Worked example: volume per atom, minimum optical phonon frequency and maximum zone-centre phonon frequency without LO shift of crystals of three elements

The table below lists the volume per atom, minimum optical phonon frequency and maximum zone-centre phonon frequency without LO shift of 13 crystals of three elements, all calculated with PBEsol in VASP.

```
crystal            volume per atom (Å³)  min. optical phonon at Γ (cm⁻¹)  max. phonon at Γ, no LO shift (cm⁻¹)
TiCrC2 (R-3m)                      8.94                            176.9                                   732
AlHO2 (Pa-3)                       6.76                            168.8                                  1605
WMoSi4 (C2/m)                     13.33                            163.5                                   440
ZrFe2Si2 (I4/mmm)                 13.43                            161.7                                   468
Hf3MoC4 (Pm-3m)                   11.61                            154.7                                   591
YAl3N4 (Cm)                       12.17                            139.9                                   731
Sc2AlN3 (I4/mmm)                  10.38                            133.6                                   710
BaHgO2 (R-3m)                     23.35                             76.0                                   638
MgCrO4 (I4_1/amd)                 11.19                             68.7                                   964
MgSiSb2 (I-42d)                   30.00                             42.9                                   337
CuAg2Br3 (P-3m1)                  21.22                             20.3                                   147
Cs2PdI6 (I4/mmm)                  39.17                             13.4                                   211
NaTlCl3 (Fm-3m)                   32.50                            -91.2                                   230
```

- No crystal in the table exceeds the volume per atom of Cs2PdI6, which is 39.17 Å³, and none falls below that of AlHO2, which is 6.76 Å³.
- As a general tendency, where the volume per atom is larger, the maximum zone-centre phonon frequency without LO shift is lower.
- This does not hold for every pair. Although the volume per atom of BaHgO2 (23.35 Å³) is larger than that of WMoSi4 (13.33 Å³), the maximum zone-centre phonon frequency without LO shift of BaHgO2 is higher: 638 cm⁻¹ against 440 cm⁻¹.
- Splitting the table, the mean volume per atom is 9.77 Å³ for the 3 crystals that contain aluminium and 20.47 Å³ for the remaining ones.

In the table, a negative phonon frequency stands for an imaginary one. An imaginary frequency tells us that the structure is not stable in this form.